Values of minimum direct gap and formation energy in crystals of space group P-3m1

For 13 crystals of space group P-3m1 I have put together the minimum direct gap and formation energy below. None of these numbers are measured. They come from PBE calculations run in Quantum ESPRESSO. The mean atomic mass column did not need any calculation, since it comes straight from the chemical formula.

```
crystal	minimum direct gap (eV)	formation energy (eV/atom)	mean atomic mass (u)
KAu3O2	1.789	-0.357	110
CsAg3O2	1.470	-0.417	81
GePb2Se3	0.256	-0.430	121
NaLiCu2Te2	0.789	-0.491	69
CdPb2S3	0.696	-0.528	104
BaMg2P2	1.797	-0.960	50
K2ZrWCl6	0.527	-1.314	57
Cs4TaBiBr12	1.196	-1.425	104
K3Cr2AgO8	2.350	-1.805	33
K3LiCr2O8	2.879	-2.038	25
NaLiNb2O4	1.625	-2.298	35
Sr4Nb2O9	3.063	-2.874	45
La2YScO6	2.236	-3.126	51
```

The formation energy is highest for KAu3O2 (-0.357 eV/atom) and lowest for La2YScO6 (-3.126 eV/atom). The mean atomic mass and the formation energy mostly move together in this table, with a higher mean atomic mass usually meaning a higher formation energy. The tendency does not hold for La2YScO6 and K3Cr2AgO8. Although La2YScO6 has a higher mean atomic mass (51 u against 33 u), its formation energy (-3.126 eV/atom) is lower than that of K3Cr2AgO8 (-1.805 eV/atom). With a mean atomic mass of 50 u, BaMg2P2 is very close to La2YScO6 at 51 u. Even so, the formation energy of BaMg2P2 is -0.960 eV/atom, clearly apart from the -3.126 eV/atom of La2YScO6. The 7 crystals that contain oxygen have a mean formation energy of -1.845 eV/atom, the others one of -0.858 eV/atom.

Calculations of this sort don't establish that each crystal can be made, and some of them exist only on paper.